The table lists the calculated change in volume per atom, substitution energy and maximum gap near the Fermi level of 6 point defects in crystals that contain antimony. All values were obtained with r2SCAN+D3(BJ)-ATM in the unnamed code.

| crystal | crystal structure | defect | change in volume (%) | substitution energy (eV) | max. gap near the Fermi level (eV) |
|---|---|---|---|---|---|
| InSbS | C2/m | Te-doped, cell of 36 atoms | 1.80 | 0.7 | 1.270 |
| BSb | zinc blende | Be-doped, cell of 32 atoms | 1.11 | -0.1 | 0.757 |
| Ga4GeSb2Se | I-42m | Bi-doped, cell of 40 atoms | 0.52 | 0.6 | 0.296 |
| ScPtSb | half-Heusler | Zr-doped, cell of 48 atoms | 0.20 | 1.3 | 0.792 |
| Sb2TeSe2 | R3m | P-doped, cell of 35 atoms | -1.20 | 1.3 | 0.496 |
| ScSbO4 | I-4 | Cd-doped, cell of 48 atoms | -5.19 | 8.8 | 3.446 |

Cd-doped ScSbO4 shows the highest substitution energy in the table, 8.8 eV. The lowest substitution energy, -0.1 eV, belongs to Be-doped BSb. As a tendency, the crystals with the larger changes in volume per atom have the lower substitution energies. The tendency does not hold for Te-doped InSbS compared with Be-doped BSb. Although the change in volume per atom of Te-doped InSbS is larger, at 1.80 % against 1.11 %, its substitution energy of 0.7 eV is higher than the -0.1 eV of Be-doped BSb. The defects are neutral, and their energies are for atoms exchanged with the pure elements.